# Calculated density of states near the Fermi level and Fermi velocity of crystals that contain rhodium

For 14 crystals that contain rhodium, density of states near the Fermi level and Fermi velocity were computed at the WC level using FLEUR MaX-R8.1 and are summarized in the table. All structures had been relaxed with PBEsol prior to these calculations. Mean atomic mass is determined by the formula and was not computed.

| crystal | structure | mean atomic mass (u) | DOS within 0.2 eV of the Fermi level (states/eV per atom) | mean Fermi velocity (×10⁵ m/s) |
|---|---|---|---|---|
| Al3Rh | Cu3Au type | 46.0 | 0.31 | 6.25 |
| AlNiRhRu | F-43m | 72.4 | 1.33 | 2.18 |
| AlRhRu | Pmmm | 77.0 | 1.27 | 3.00 |
| NbAlRh2 | P4/mmm | 81.4 | 0.54 | 5.67 |
| MnInNiRh | Pmmm | 82.8 | 0.41 | 4.41 |
| ZnRh | CsCl type | 84.1 | 0.78 | 4.75 |
| NiRh2 | P-3m1 | 88.2 | 1.62 | 3.43 |
| CoRhRu2 | Pmm2 | 91.0 | 1.18 | 3.43 |
| NiRh2Sn | Heusler | 95.8 | 1.26 | 1.86 |
| ZrRh | CsCl type | 97.1 | 0.93 | 5.61 |
| In2CuRh | P4/mmm | 99.0 | 0.46 | 5.72 |
| NbRh3 | Cu3Au type | 100.4 | 0.55 | 5.34 |
| AlRhIr | P3m1 | 107.4 | 0.85 | 3.39 |
| Ag2RhIr | P3m1 | 127.7 | 0.89 | 3.94 |

A higher density of states near the Fermi level is mostly accompanied by a lower Fermi velocity. NiRh2 deviates from this trend: its density of states near the Fermi level (1.62 states/eV per atom) exceeds that of NiRh2Sn (1.26 states/eV per atom), yet its Fermi velocity (3.43 ×10⁵ m/s) is higher than that of NiRh2Sn (1.86 ×10⁵ m/s). ZrRh and MnInNiRh also depart from the trend. ZrRh has the higher density of states near the Fermi level (0.93 states/eV per atom against 0.41 states/eV per atom), but its Fermi velocity is higher than that of MnInNiRh (5.61 ×10⁵ m/s against 4.41 ×10⁵ m/s). For the subset of 4 crystals that contain nickel, the mean Fermi velocity is 2.97 ×10⁵ m/s. For the remaining crystals it is 4.71 ×10⁵ m/s.